### Calculated values of density and volume per atom for crystals of space group P6/mmm that contain boron

Calculations with LDA in the unnamed plane-wave code supply the density and volume per atom of 7 crystals of space group P6/mmm that contain boron, and the table collects the results. The column for mean atomic mass stands apart from the rest, because it is determined by the formula rather than obtained from the calculations.

| crystal | mean atomic mass (u) | density (g/cm³) | volume per atom (Å³) |
|---|---|---|---|
| B | 10.81 | 2.8 | 6.5 |
| CrB2 | 24.54 | 5.7 | 7.2 |
| TiMoB4 | 31.18 | 6.2 | 8.3 |
| WB2 | 68.49 | 13.3 | 8.5 |
| ScCo3B2 | 40.56 | 7.0 | 9.6 |
| ZrB2 | 37.61 | 6.3 | 9.9 |
| YbB2 | 64.89 | 9.9 | 10.9 |

The two ends of the table in volume per atom are YbB2, with 10.9 Å³, and B, with 6.5 Å³, the former having the largest volume per atom and the latter the smallest volume per atom. On the whole, the volume per atom and the density rise together: where the volume per atom is larger, the density is mostly higher too, with some exceptions. Compare ZrB2 with WB2: ZrB2 has the larger volume per atom, 9.9 Å³ against 8.5 Å³, while its density of 6.3 g/cm³ is lower than the 13.3 g/cm³ of WB2. Density can be written as the mean atomic mass divided by the volume per atom. When the mass is measured in u and the volume in Å³, the factor 1.6605 turns this quotient into a density in g/cm³.